The following table holds calculated minimum optical phonon frequency and volume per atom for 6 crystals of two elements. The calculations used AM05 and were run in VASP.

| crystal | structure | min. optical phonon at Γ (cm⁻¹) | volume per atom (Å³) |
|---|---|---|---|
| CuAg | Pmmn | 77.4 | 14.186 |
| WO3 | ReO3 type | −279.5 | 13.811 |
| TaNb | P4/mmm | 120.4 | 17.978 |
| CuPd3 | Pmmm | 94.2 | 13.794 |
| LaAu2 | P6/mmm | 57.8 | 23.111 |
| HfNb3 | P4/mmm | 91.2 | 18.558 |

With 23.111 Å³, LaAu2 has the largest volume per atom of all, while the volume per atom of CuPd3, 13.794 Å³, is the smallest in the table. Knowing the minimum optical phonon frequency of a crystal here says little about its volume per atom.

The table follows the usual convention of reporting imaginary phonon frequencies as negative values. Any such value indicates that the structure is unstable in the form considered.